We now look at 12 crystals of four elements. Their transverse speed of sound, elastic constant C12 and volume per atom, as given below, come from PET-OMAD-S calculations carried out in UPET.

| crystal | transverse speed of sound (km/s) | C12 (GPa) | volume per atom (Å³) |
|---|---|---|---|
| Mg6WSO12 (R-3) | 4.129 | 85 | 10.16 |
| Ta2WMoN4 (P3m1) | 3.977 | 197 | 10.28 |
| Y2Sc2GaN5 (R3m) | 4.061 | 130 | 12.02 |
| CaTiPN (R3m) | 3.984 | 85 | 14.44 |
| LuMgAlC2 (P-4m2) | 3.932 | 92 | 14.76 |
| Zr2Si4Ge3C3 (P3m1) | 2.505 | 71 | 17.41 |
| Al6GaBP8 (P-42m) | 4.313 | 67 | 19.14 |
| CaZnGaPt (R3m) | 1.865 | 93 | 20.16 |
| AlGa3SbP3 (R3m) | 3.057 | 45 | 22.05 |
| BaMgAgGe2 (I-4m2) | 2.447 | 24 | 22.89 |
| CdPb2Te2S (P-3m1) | 1.598 | 35 | 28.54 |
| Mg2GaAgTe4 (I-42m) | 1.737 | 33 | 31.65 |

Crystals with a higher transverse speed of sound mostly have a smaller volume per atom, although this is a tendency rather than a strict rule. Not every pair follows this. Although Al6GaBP8 has a higher transverse speed of sound than Ta2WMoN4 (4.313 km/s against 3.977 km/s), its volume per atom is larger (19.14 Å³ against 10.28 Å³). Al6GaBP8 has the highest transverse speed of sound of the table, 4.313 km/s. At the other end is CdPb2Te2S, with 1.598 km/s.